Calculations with PET-OMat-S in UPET were carried out for 7 crystals of space group P4/nmm that contain bismuth, and the resulting elastic constant C44, elastic constant C33 and lattice parameter a are tabulated below.

```
crystal   C44 (GPa)  C33 (GPa)  a (Å)
CeMgBiSb       27.3         69  4.522
CaLiBi         25.4         43  4.630
ZrInCuBi       19.6        108  4.244
LaFeBiO        13.7         96  3.999
LiBeBi         13.6         51  4.213
KMgBi           9.8         28  4.960
LiCdBi          0.0         50  4.480
```

Where the elastic constant C33 is higher, the lattice parameter a is usually smaller. CeMgBiSb does not follow this tendency. Compared with LiBeBi, it has the higher elastic constant C33 (69 GPa against 51 GPa), but the larger lattice parameter a (4.522 Å against 4.213 Å).